Computed density, formation energy and mean nearest-neighbour distance for crystals of space group Pm-3m

The following table summarizes the density, formation energy and mean nearest-neighbour distance of 15 crystals of space group Pm-3m, as calculated with the unnamed code at the PBEsol level.

```
crystal,density (g/cm³),formation energy (eV/atom),mean nearest-neighbour distance (Å)
Sc3InC,4.761,-0.7348,2.438
BaSr3Te4,5.021,-1.7390,3.351
Si4GeSn3,5.416,0.3183,2.747
Zr3SnO8,6.614,-2.9536,2.196
NbV3N4,6.908,-1.1248,2.085
ZnCd3O4,7.918,-1.0692,2.304
LiAg2Sn,8.053,-0.1870,2.722
Cu3AgN,8.862,0.2132,2.102
Lu4Sb3P,8.985,-1.0885,2.937
Lu4As3P,9.209,-1.4996,2.782
Ni3AgN,9.247,-0.0450,2.040
HfNb3N4,9.928,-1.3397,2.206
Lu4Bi3P,10.541,-0.8467,2.990
Lu3ZrN4,11.107,-1.9623,2.325
ZrTa3C4,12.517,-0.7541,2.245
```

The formation energy does not vary in any systematic way with the mean nearest-neighbour distance for these crystals. Among the crystals considered, BaSr3Te4 has the largest mean nearest-neighbour distance, at 3.351 Å, while the smallest mean nearest-neighbour distance, 2.040 Å, is obtained for Ni3AgN. Down the group, the mean nearest-neighbour distance increases monotonically: Lu4As3P 2.782 Å, Lu4Sb3P 2.937 Å, Lu4Bi3P 2.990 Å. Although NbV3N4 and Cu3AgN have nearly equal values of the mean nearest-neighbour distance, 2.085 Å and 2.102 Å, the formation energy is -1.1248 eV/atom for NbV3N4 and 0.2132 eV/atom for Cu3AgN.